**Results for crystals that contain cobalt: degree of spin polarisation near the Fermi level and net spin moment per atom**

The table lists the degree of spin polarisation near the Fermi level and net spin moment per atom of 6 crystals that contain cobalt, calculated with HISS in the unnamed plane-wave code. No calculation is required for the mean atomic mass, which is fixed by the formula.

```json
[
  {"crystal": "CoCu (CsCl type)", "degree of spin polarisation (%)": 34, "mean atomic mass (u)": 61, "net moment per atom (μB)": 1.20},
  {"crystal": "CoNiPd4Sn2 (Pmmm)", "degree of spin polarisation (%)": 5, "mean atomic mass (u)": 98, "net moment per atom (μB)": 0.24},
  {"crystal": "CoNi (CsCl type)", "degree of spin polarisation (%)": 67, "mean atomic mass (u)": 59, "net moment per atom (μB)": 1.35},
  {"crystal": "MnAlCo2 (Heusler)", "degree of spin polarisation (%)": 1, "mean atomic mass (u)": 50, "net moment per atom (μB)": 1.87},
  {"crystal": "FeCo (CsCl type)", "degree of spin polarisation (%)": 96, "mean atomic mass (u)": 57, "net moment per atom (μB)": 2.50},
  {"crystal": "CoNi3 (Cu3Au type)", "degree of spin polarisation (%)": 49, "mean atomic mass (u)": 59, "net moment per atom (μB)": 1.03}
]
```

At the upper end of the range of net spin moment per atom lies FeCo with 2.50 μB. At the lower end lies CoNiPd4Sn2 with 0.24 μB. A tendency is seen for the net spin moment per atom to be smaller where the mean atomic mass is higher. One deviation is found for CoCu and CoNi3. The mean atomic mass is 61 u for CoCu and 59 u for CoNi3, while the net spin moment per atom is 1.20 μB and 1.03 μB, so the net spin moment per atom of CoCu is larger despite its higher mean atomic mass.